This table covers 17 crystals of space group I4/mmm. Their formation energy and density were calculated in SevenNet at the SevenNet-0 level. Mean atomic masses come from the chemical formulas, not from the calculations.

| crystal | formation energy (eV/atom) | density (g/cm³) | mean atomic mass (u) |
|---|---|---|---|
| ZrTa2N3 | -1.204 | 11.84 | 82.5 |
| SmFe2Pb2 | 0.118 | 10.87 | 135.3 |
| In2CdAg5 | -0.047 | 9.39 | 110.2 |
| TaSi2 | -0.333 | 8.73 | 79.0 |
| MnNi4Ge3 | -0.117 | 8.52 | 63.4 |
| Li2Ta2PbO7 | -2.480 | 7.80 | 57.9 |
| Pb4SeS3 | -0.545 | 7.48 | 125.5 |
| SrPd2Ge2 | -0.729 | 7.22 | 89.1 |
| MgPb2F6 | -2.712 | 7.17 | 61.4 |
| Zr2Cu | -0.107 | 6.99 | 82.0 |
| YInN2 | -0.759 | 6.86 | 57.9 |
| SrZn2Ge2 | -0.389 | 5.73 | 72.7 |
| ScAlTl2F8 | -3.099 | 5.25 | 52.7 |
| Ge2SnO3 | -0.913 | 5.04 | 52.0 |
| CsAgO | -0.803 | 4.98 | 85.6 |
| NaAgO | -0.845 | 4.53 | 49.0 |
| Li5Br4F | -1.747 | 3.07 | 37.3 |

Broadly, a higher mean atomic mass goes with a higher formation energy in this set. Despite a mean atomic mass of 61.4 u, higher than the 49.0 u of NaAgO, MgPb2F6 has a formation energy of -2.712 eV/atom, which is lower than the -0.845 eV/atom of NaAgO. For ScAlTl2F8 and Ge2SnO3, the mean atomic mass barely differs (52.7 u, 52.0 u), while the formation energy does (-3.099 eV/atom, -0.913 eV/atom).